**Calculated maximum atomic spin moment, maximum shift of a host atom and outward shift of the neighbours of point defects in crystals that contain nickel**

Here we collect the maximum atomic spin moment, maximum shift of a host atom and outward shift of the neighbours of 10 point defects in crystals that contain nickel. The values come from calculations with PBEsol, run in VASP.

| crystal | crystal structure | defect | max. spin moment of an atom (μB) | max. shift of a host atom (Å) | mean outward shift of neighbours (Å) |
|---|---|---|---|---|---|
| CdNiO2 | R-3m | Ni vacancy, cell of 27 atoms | 1.25 | 0.292 | 0.277 |
| CaNi2O4 | I4_1/a | Ca vacancy, cell of 27 atoms | 0.73 | 1.169 | 0.261 |
| Rb2ZnNiCl6 | P-3m1 | Cl vacancy, cell of 29 atoms | 1.36 | 0.291 | 0.202 |
| MgTi2NiO6 | R3 | Mg vacancy, cell of 39 atoms | 1.37 | 0.203 | 0.112 |
| NiS2 | Pa-3 | S vacancy, cell of 23 atoms | 0.40 | 0.121 | 0.070 |
| CsNiCl3 | P6_3/mmc | Cs vacancy, cell of 29 atoms | 1.28 | 0.053 | 0.030 |
| CoNi3Pd4 | R-3m | Ni-on-Co antisite, cell of 32 atoms | 1.97 | 0.016 | 0.008 |
| FeNi3 | Cu3Au type | Ni vacancy, cell of 31 atoms | 2.88 | 0.064 | -0.029 |
| FeNiPd2 | P2/m | Ni-on-Pd antisite (next to 4 Fe, 2 Ni and 6 Pd), cell of 32 atoms | 3.02 | 0.058 | -0.043 |
| NiCuPt | half-Heusler | Ni vacancy, cell of 23 atoms | 0.79 | 0.163 | -0.163 |

In this table, the outward shift of the neighbours of the Ni vacancy in CdNiO2 is the largest, at 0.277 Å. That of the Ni vacancy in NiCuPt is the smallest, at -0.163 Å. There is a trend between the maximum shift of a host atom and the outward shift of the neighbours. Crystals with a larger maximum shift of a host atom mostly show a larger outward shift of the neighbours. An exception is the Ni vacancy in NiCuPt. Its maximum shift of a host atom of 0.163 Å is larger than the 0.053 Å of the Cs vacancy in CsNiCl3. Its outward shift of the neighbours of -0.163 Å is smaller than the 0.030 Å of the Cs vacancy in CsNiCl3. The 3 crystals that contain oxygen have a mean outward shift of the neighbours of 0.217 Å. The others have a mean of 0.011 Å.